The table below lists the mean nearest-neighbour distance and Poisson's ratio of 8 crystals of space group P3m1, as calculated with MACE-MPA-0 in MACE. The column of mean atomic mass is obtained from the formula of each crystal rather than from the calculations.

```
crystal	mean atomic mass (u)	mean nearest-neighbour distance (Å)	Poisson's ratio
CoNi2Pd	71	2.503	0.316
ZnCdO2	52	2.048	0.385
Zn2Hg2SeS3	88	2.471	0.334
CaTiTeO2	50	2.219	0.352
Al2Ga3InSb6	92	2.698	0.290
NbMoCN	54	2.189	0.345
SiGe4Sn	73	2.472	0.294
GaInP2	62	2.451	0.299
```

Within this set, the highest Poisson's ratio belongs to ZnCdO2 (0.385), while the lowest Poisson's ratio is found for Al2Ga3InSb6 (0.290). In general, the mean nearest-neighbour distance decreases as the Poisson's ratio increases, although the correspondence is not strict. CoNi2Pd departs from this tendency. Its Poisson's ratio is higher than that of SiGe4Sn (0.316 against 0.294), yet its mean nearest-neighbour distance is larger (2.503 Å against 2.472 Å).

Calculations such as these do not indicate whether all of the crystals can be made. Certain of them exist solely on paper.